The table lists the volume per atom, formation energy and density of 15 crystals that contain silver, as calculated with rev-vdW-DF2 in Quantum ESPRESSO. The values of mean atomic mass were obtained from the formula, not from the calculations.

```
crystal	structure	volume per atom (Å³)	formation energy (eV/atom)	density (g/cm³)	mean atomic mass (u)
AgAuB2C2	P-3m1	11.221	0.3232	8.644	58.41
AgC12	P6/mmm	11.842	0.1354	2.718	19.38
AgF2	Pbca	14.097	-1.1728	5.727	48.62
HfAg2MoF12	Cmmm	15.653	-2.5990	4.762	44.88
Al5Cu2Ag5	P3m1	15.805	-0.0128	7.016	66.78
TaNbAg2	P4/mmm	17.198	0.2820	11.818	122.40
CuAgCl2	P4/mmm	19.035	-0.3878	5.285	60.58
In5Cu2Ag5	P3m1	19.491	0.1132	8.807	103.38
AgBiNCl	R3m	19.605	0.0819	7.756	91.58
In2CuAg	P4mm	19.698	0.0862	8.452	100.26
LiAgCl2	P4/mmm	19.838	-1.2320	3.886	46.43
Cu2Ag5Sn5	P3m1	20.369	0.1472	8.560	105.00
NbAg3P2Cl2	Fmm2	20.726	-0.1863	5.502	68.67
NaAgCl2	P4/mmm	21.638	-1.2542	3.871	50.44
InAgBrCl	Amm2	28.096	-0.6744	4.995	84.51
```

The lowest density was calculated for AgC12 and the highest for TaNbAg2, with values of 2.718 g/cm³ and 11.818 g/cm³ respectively. A tendency is seen for the mean atomic mass to rise with the density: a higher density mostly goes with a higher mean atomic mass.

One exception is given by AgAuB2C2, whose density (8.644 g/cm³) is higher than that of InAgBrCl (4.995 g/cm³) while its mean atomic mass (58.41 u) is lower than that of InAgBrCl (84.51 u). The lower density of InAgBrCl compared with AgAuB2C2 is accounted for by its volume per atom of 28.096 Å³, against 11.221 Å³. As density is mean atomic mass over volume per atom, this difference in volume more than offsets the heavier atoms of InAgBrCl. The density of AgAuB2C2, 8.644 g/cm³, is close to that of In5Cu2Ag5, 8.807 g/cm³. The mean atomic mass, however, is 58.41 u for AgAuB2C2 and 103.38 u for In5Cu2Ag5.